## The band gaps of crystals of space group Cm

For 11 crystals of space group Cm, the band gaps were calculated with r2SCAN using the unnamed plane-wave code, and the results are collected in the table below. The mean atomic mass comes straight from the formula. It is not an output of the calculations.

| crystal | mean atomic mass (u) | band gap (eV) |
|---|---|---|
| SnSe | 98.84 | 0.41 |
| Ga3BAs4 | 64.96 | 0.67 |
| AlB3P4 | 22.91 | 0.75 |
| MgZn7O8 | 38.12 | 1.54 |
| SnO2 | 50.24 | 2.25 |
| BaTiO3 | 46.64 | 2.59 |
| BeSe | 43.99 | 3.04 |
| B4C | 11.05 | 3.22 |
| TiSi3O8 | 21.68 | 3.26 |
| Al2GaN3 | 27.62 | 3.87 |
| ScAl7N8 | 21.62 | 4.64 |

For ScAl7N8 the band gap is 4.64 eV. No crystal in the table goes above that. For SnSe it is 0.41 eV, and none goes below. Now compare band gap and mean atomic mass. Crystals with a larger band gap mostly have a lower mean atomic mass. This is a tendency, not a strict rule. Here is a case that breaks the rule. BaTiO3 has a band gap of 2.59 eV, AlB3P4 one of 0.75 eV. So the band gap is larger for BaTiO3. Its mean atomic mass is 46.64 u, though, and that is higher than 22.91 u for AlB3P4.